Using VASP with mBEEF, I obtained volume per atom, band gap and density for 8 crystals that contain oxygen. These are listed in the table.

```
crystal    structure  volume per atom (Å³)  band gap (eV)  density (g/cm³)
HfWO4        P-42_1m                11.751           0.00           10.041
Ca2TaFeO6     P4/mmm                12.257           0.00            5.594
ZrO            P-62m                12.826           0.00            6.941
InAgO2          R-3m                15.009           0.66            7.045
TiGeO4         I-4m2                10.958           2.90            4.660
Ga2O3           R-3c                 9.774           3.33            6.369
LaVO4       I4_1/amd                15.225           3.49            4.614
SiO2          P3_221                13.002           6.79            2.558
```

Crystals with a higher density mostly have a smaller band gap. This does not hold for InAgO2 and Ca2TaFeO6. Although InAgO2 has the higher density (7.045 g/cm³ against 5.594 g/cm³), its band gap of 0.66 eV is larger than that of Ca2TaFeO6, 0.00 eV.